## Electron affinity, ionisation energy and minimum direct gap in a set of films that contain aluminium

We list 8 films that contain aluminium in the table below. Each row shows the electron affinity, ionisation energy and minimum direct gap of one crystal. These values were computed with PBE in SIESTA 5.4.2. The geometries come from an earlier relaxation with PBEsol, a separate method.

```
crystal              crystal structure                    film  electron affinity (eV)  ionisation energy (eV)  minimum direct gap (eV)
Sc2AlN3(100)                    Cmc2_1                   5.3 Å                    1.35                   2.470                    1.115
Y2Al5In3N10(11-20)                   –   8 Å, Y at the surface                    1.77                   3.378                    1.611
Sc2Al5In3N10(11-20)                  –  8 Å, Sc at the surface                    2.23                   4.036                    1.813
Sc2AlGaN4(11-20)                  P3m1                   6.6 Å                    1.96                   4.312                    2.354
AlAs(11-20)                   wurtzite                  12.0 Å                    3.69                   5.318                    1.678
GaAlAs2(11-20)                     R3m                   4.0 Å                    3.55                   5.328                    1.956
Al2GaP2N(11-20)                   P3m1                   3.6 Å                    3.70                   5.509                    1.812
AlN(11-20)                    wurtzite                   7.8 Å                    2.79                   5.644                    2.850
```

No crystal in the table has a minimum direct gap above that of AlN(11-20), which is 2.850 eV. None has a minimum direct gap below that of Sc2AlN3(100), which is 1.115 eV. Where the minimum direct gap is larger, the ionisation energy is usually higher too. Sc2AlGaN4(11-20) and Al2GaP2N(11-20) go against this tendency. The minimum direct gap of Sc2AlGaN4(11-20) is larger, at 2.354 eV against 1.812 eV. Yet its ionisation energy is lower, at 4.312 eV against 5.509 eV. Another counterexample involves Sc2Al5In3N10(11-20) and AlAs(11-20). Of the two, Sc2Al5In3N10(11-20) has the larger minimum direct gap: 1.813 eV, while AlAs(11-20) has 1.678 eV. Still, Sc2Al5In3N10(11-20) has an ionisation energy of 4.036 eV, which is lower than the 5.318 eV of AlAs(11-20). In minimum direct gap, Sc2Al5In3N10(11-20) and Al2GaP2N(11-20) hardly differ (1.813 eV and 1.812 eV). In ionisation energy they differ clearly (4.036 eV and 5.509 eV).